The table lists density, lattice parameter a, elastic constant C11 and bulk modulus for 14 crystals of space group Pm-3, calculated with PET-OMAD-S in UPET.

| crystal | density (g/cm³) | a (Å) | C11 (GPa) | bulk modulus (GPa) |
|---|---|---|---|---|
| TaW7 | 18.8 | 5.0590 | 521.38 | 286.3 |
| PtMo6Si | 11.2 | 4.9109 | 493.83 | 259.9 |
| PtIrMo6 | 13.2 | 4.9474 | 475.64 | 273.8 |
| AuIrMo6 | 13.1 | 4.9655 | 461.20 | 262.4 |
| PtRhMo6 | 12.0 | 4.9406 | 458.47 | 264.6 |
| GaMo6As | 10.1 | 4.9085 | 454.54 | 236.2 |
| CuPtMo6 | 11.7 | 4.9101 | 450.39 | 250.3 |
| Mo6SnPb | 11.3 | 5.0921 | 417.82 | 220.4 |
| Ta6AlSb | 14.6 | 5.1976 | 333.17 | 179.2 |
| V6SiAs | 6.7 | 4.6598 | 327.51 | 186.5 |
| Nb6BiSb | 10.0 | 5.2751 | 285.66 | 163.1 |
| Nb6AlP | 7.8 | 5.0732 | 266.80 | 154.8 |
| Nb6AlAs | 8.2 | 5.1206 | 256.84 | 150.4 |
| Nb6SnPb | 9.9 | 5.2843 | 240.96 | 151.7 |

A higher bulk modulus mostly goes with a higher elastic constant C11. Exceptions exist, among them PtRhMo6 and PtMo6Si. The bulk modulus of PtRhMo6 is higher (264.6 GPa versus 259.9 GPa), while its elastic constant C11 is lower (458.47 GPa versus 493.83 GPa). The elastic constant C11 ranges from 240.96 GPa for Nb6SnPb to 521.38 GPa for TaW7. Splitting the table gives a mean elastic constant C11 of 262.56 GPa for the 4 crystals that contain niobium and 439.39 GPa for the rest.